The table lists the defect formation energy and maximum gap near the Fermi level of 16 point defects in crystals that contain tellurium, calculated with PBE in SIESTA.

```
crystal	crystal structure	defect	defect formation energy (eV)	max. gap near the Fermi level (eV)
Zn2TeSe	P3m1	Te vacancy (site 2 of 3), cell of 35 atoms	2.545	0.8
Sb4Te5Se	Cm	Te vacancy (site 5 of 5), cell of 29 atoms	1.566	0.3
Mg2ZnCdTe4	P3m1	Li interstitial, cell of 33 atoms	0.281	1.1
MgCu2SnTe4	I-4	Mg-on-Sn antisite, cell of 32 atoms	-0.616	0.5
GeSb2Te4	–	Sb vacancy (site 1 of 2), sheet, cell of 27 atoms	1.012	0.6
Cd4Te2SeS	P3m1	Se vacancy, cell of 31 atoms	3.010	0.8
CdPbTeSe	R3m	Pb vacancy, −0.5% biaxial strain in the (0001) plane, cell of 27 atoms	1.749	0.7
BaAl4PbTe8	P422	Al vacancy (site 1 of 2), cell of 27 atoms	3.443	1.6
Rb2TeCl6	Fm-3m	Te vacancy, cell of 35 atoms	6.809	2.7
BiSbTe3	–	Sb-on-Bi antisite, sheet, cell of 20 atoms	0.286	0.8
Ge2TeS	Cm	Ge vacancy (6-fold site), cell of 35 atoms	0.807	0.8
GaGeTe	–	Ge-on-Te antisite, sheet, cell of 24 atoms	1.754	0.4
Si2TeS3	C2	S-on-Te antisite, cell of 36 atoms	-0.904	2.2
Zn4TeSe2S	P3m1	S interstitial, cell of 33 atoms	1.155	0.7
MoTeS	–	S vacancy, sheet, cell of 35 atoms	3.308	0.4
MgZnTe2	P3m1	Te vacancy (next to 4 Zn), cell of 31 atoms	3.091	1.1
```

No systematic dependence of the maximum gap near the Fermi level on the defect formation energy is apparent. In the table, the Te vacancy in Sb4Te5Se has the smallest maximum gap near the Fermi level, 0.3 eV, and the Te vacancy in Rb2TeCl6 the largest, 2.7 eV. Neutral defects only. The reference for exchanged atoms is the pure elements.